Calculated volume per atom, density of states near the Fermi level and density of crystals that contain rhodium

Below are the volume per atom, density of states near the Fermi level and density of 8 crystals that contain rhodium. All values come from calculations with PBE in Quantum ESPRESSO 7.5.

```json
[
  {"crystal": "CoRh", "structure": "CsCl type", "volume per atom (Å³)": 13.08, "DOS within 0.2 eV of the Fermi level (states/eV per atom)": 1.4, "density (g/cm³)": 10.27},
  {"crystal": "SrRh2", "structure": "cubic Laves", "volume per atom (Å³)": 19.43, "DOS within 0.2 eV of the Fermi level (states/eV per atom)": 1.2, "density (g/cm³)": 8.36},
  {"crystal": "RhRu4", "structure": "I4/mmm", "volume per atom (Å³)": 13.89, "DOS within 0.2 eV of the Fermi level (states/eV per atom)": 1.1, "density (g/cm³)": 12.12},
  {"crystal": "Co2NiRh", "structure": "P3m1", "volume per atom (Å³)": 11.93, "DOS within 0.2 eV of the Fermi level (states/eV per atom)": 1.1, "density (g/cm³)": 9.72},
  {"crystal": "CaRhSO2", "structure": "P4/mmm", "volume per atom (Å³)": 15.20, "DOS within 0.2 eV of the Fermi level (states/eV per atom)": 1.0, "density (g/cm³)": 4.52},
  {"crystal": "Al4RhRu3", "structure": "Im-3m", "volume per atom (Å³)": 13.53, "DOS within 0.2 eV of the Fermi level (states/eV per atom)": 0.7, "density (g/cm³)": 7.89},
  {"crystal": "CuRh2Sn", "structure": "Heusler", "volume per atom (Å³)": 15.02, "DOS within 0.2 eV of the Fermi level (states/eV per atom)": 0.4, "density (g/cm³)": 10.72},
  {"crystal": "LiAl2Rh", "structure": "Heusler", "volume per atom (Å³)": 13.73, "DOS within 0.2 eV of the Fermi level (states/eV per atom)": 0.4, "density (g/cm³)": 4.95}
]
```

Among these crystals, SrRh2 has the largest volume per atom, at 19.43 Å³, while Co2NiRh has the smallest, at 11.93 Å³. For these crystals, knowing the volume per atom says little about the density. Dividing the mean atomic mass (in u) by the volume per atom (in Å³) and multiplying by 1.6605 gives the density in g/cm³.